Calculated density of states near the Fermi level, substitution energy and distance to the site's neighbours for tin-doped crystals that contain molybdenum

The density of states near the Fermi level, substitution energy and distance to the site's neighbours below were calculated for 10 tin-doped crystals that contain molybdenum with r2SCAN, using the unnamed plane-wave code.

```
crystal     crystal structure                      defect  DOS within 0.4 eV of the Fermi level (states/eV per atom)  substitution energy (eV)  mean distance to neighbours (Å)
Ga2Mo2C              P6_3/mmc  Sn-doped, cell of 40 atoms                                                       0.40                       0.3                           2.9334
TiAl10Mo                  R-3  Sn-doped, cell of 48 atoms                                                       0.35                       0.9                           2.8815
NbAl10Mo                  R-3  Sn-doped, cell of 48 atoms                                                       0.21                       1.2                           2.8788
Al5Mo                    R-3c  Sn-doped, cell of 36 atoms                                                       0.27                       1.6                           2.8499
Ta2NbWMo2                Cmm2  Sn-doped, cell of 24 atoms                                                       0.65                       0.8                           2.8309
CoNi3MoSi7                R3m  Sn-doped, cell of 36 atoms                                                       0.41                       1.3                           2.4726
WMo7N8                   Pmm2  Sn-doped, cell of 32 atoms                                                       0.37                       3.8                           2.3898
MoN                    P6_3mc  Sn-doped, cell of 32 atoms                                                       0.42                       5.0                           2.3007
WMo3N4                     Cm  Sn-doped, cell of 32 atoms                                                       0.35                       4.2                           2.2987
TaMoN2                    P-6  Sn-doped, cell of 36 atoms                                                       0.45                       3.3                           2.2526
```

- Crystals with a larger distance to the site's neighbours mostly have a lower substitution energy.
- Compare Sn-doped NbAl10Mo and Sn-doped Ta2NbWMo2: the distance to the site's neighbours of Sn-doped NbAl10Mo is larger (2.8788 Å against 2.8309 Å), but its substitution energy is higher (1.2 eV against 0.8 eV).
- At 5.0 eV, the substitution energy of Sn-doped MoN is the highest in the table. At 0.3 eV, that of Sn-doped Ga2Mo2C is the lowest.
- The substitution energy averages 4.1 eV among the 4 crystals that contain nitrogen and 1.0 eV among the rest.

The energies given are for neutral defects whose atoms are exchanged with the pure elements.